For 14 crystals of space group P-6m2, we calculated Young's modulus, density, elastic constant C33 and maximum zone-centre phonon frequency without LO shift with PET-OMat-S, using UPET 0.3.1. The results are given in the following table.

| crystal | Young's modulus (GPa) | density (g/cm³) | C33 (GPa) | max. phonon at Γ, no LO shift (cm⁻¹) |
|---|---|---|---|---|
| Fe2TeSe | 45.4 | 7.32 | 59.6 | 168 |
| Ag3Au3Sb2 | 17.1 | 12.11 | 123.5 | 133 |
| CoAg2Sn2 | 101.9 | 8.80 | 158.2 | 204 |
| MgZr4AlC2 | 141.0 | 5.02 | 174.3 | 559 |
| Hf2NCl | 192.0 | 11.35 | 182.9 | 455 |
| Ti6GaPb | 95.1 | 6.66 | 192.8 | 264 |
| InNi3Bi | 100.6 | 9.94 | 212.6 | 238 |
| In2NiSnO6 | 60.1 | 6.40 | 213.8 | 668 |
| Hf4AlGeC2 | 237.1 | 10.63 | 252.9 | 585 |
| Ta4AlGeC2 | 273.4 | 12.19 | 320.7 | 649 |
| FeNi9 | 204.9 | 8.91 | 334.2 | 296 |
| TaNi6Si3Ge3 | 194.0 | 8.38 | 351.3 | 404 |
| ZrVC2 | 170.5 | 5.26 | 452.3 | 706 |
| Ta2Nb2VN5 | 521.0 | 10.49 | 767.0 | 658 |

- The maximum zone-centre phonon frequency without LO shift and the elastic constant C33 tend to rise together: a higher maximum zone-centre phonon frequency without LO shift usually comes with a higher elastic constant C33.
- Against this trend, In2NiSnO6 has a higher maximum zone-centre phonon frequency without LO shift than TaNi6Si3Ge3 (668 cm⁻¹ versus 404 cm⁻¹), and still the elastic constant C33 of In2NiSnO6 is lower: 213.8 GPa against 351.3 GPa.
- The highest maximum zone-centre phonon frequency without LO shift in the table belongs to ZrVC2, at 706 cm⁻¹, and the lowest to Ag3Au3Sb2, at 133 cm⁻¹.
- Among the entries, 4 contain carbon. Their mean maximum zone-centre phonon frequency without LO shift is 625 cm⁻¹, compared with 349 cm⁻¹ for the rest.